This table covers 10 crystals that contain chlorine. For each, the effective hole mass, mean nearest-neighbour distance, band gap and density were computed with rev-vdW-DF2. VASP was used. Calculations of this kind do not show whether all of these crystals can be made. Some of them exist only on paper.

| crystal | structure | hole mass (mₑ) | mean nearest-neighbour distance (Å) | band gap (eV) | density (g/cm³) |
|---|---|---|---|---|---|
| HCl | Cmc2_1 | 1.6 | 1.32 | 5.63 | 1.650 |
| TiCdCl6 | R-3m | 3.4 | 2.40 | 1.84 | 2.468 |
| Co2BrCl5 | Amm2 | 5.5 | 2.26 | 0.77 | 3.558 |
| KInBrCl | Amm2 | 0.4 | 3.07 | 1.62 | 3.571 |
| AlInAsCl | R3m | 0.8 | 2.61 | 1.16 | 3.614 |
| MnPbCl6 | R3 | 3.0 | 2.35 | 1.18 | 3.859 |
| Cr2Br3Cl3 | R3 | 2.8 | 2.41 | 1.42 | 3.875 |
| CoIrCl6 | C2 | 1.9 | 2.27 | 0.76 | 4.587 |
| GePbI2Cl2 | R-3m | 1.5 | 2.99 | 1.19 | 5.046 |
| AgBiNCl | R3m | 0.6 | 2.52 | 0.74 | 7.785 |

The density ranges from 1.650 g/cm³ for HCl to 7.785 g/cm³ for AgBiNCl. Crystals with a higher density mostly have a smaller band gap. This is a tendency, not a strict rule. One exception is Cr2Br3Cl3 compared with Co2BrCl5: Cr2Br3Cl3 has the higher density of the two (3.875 g/cm³ against 3.558 g/cm³), yet its band gap is larger (1.42 eV against 0.77 eV).